**Computed elastic constant C11, elastic constant C33 and elastic constant C12 for crystals that contain niobium**

For 18 crystals that contain niobium, I ran PET-MAD-S 1.6 calculations in UPET and collected the elastic constant C11, elastic constant C33 and elastic constant C12 in the table below.

```
crystal,structure,C11 (GPa),C33 (GPa),C12 (GPa)
TiNb2CN2,I4/mmm,410.06,473,263.17
Ta3NbC4,P4/mmm,417.01,594,246.90
Ti3NbN4,P4/mmm,432.45,576,244.41
Ta2NbV3N6,P-6,551.28,684,222.70
NbPd,P4/nmm,207.17,243,204.09
HfTaNb2N4,P-6m2,498.33,572,162.66
Zr2Ti2NbWN6,P3m1,323.38,338,141.35
Zr2HfNb2N5,R3m,364.72,345,133.76
NbMo3,P4/mmm,259.70,290,131.68
TaNbCN,P-6m2,470.77,623,130.41
NbVSiC,R3m,292.90,327,114.20
TaNb7,I4/mmm,124.87,139,106.52
NbSiSnC,P3m1,107.64,357,104.30
TiNbSi,P3m1,166.24,212,101.31
TiNb2Si2,P4/mbm,305.89,289,86.45
YNbCu2Si4,P4mm,195.97,184,83.30
TiNbAlC,P-6m2,312.93,261,66.16
K6NbAsSe8,R3,23.01,28,15.48
```

There is a tendency for the elastic constant C33 to be higher where the elastic constant C12 is higher. Compare NbPd with NbSiSnC: at 204.09 GPa against 104.30 GPa, the elastic constant C12 of NbPd is higher, while its elastic constant C33 of 243 GPa is lower than the 357 GPa of NbSiSnC.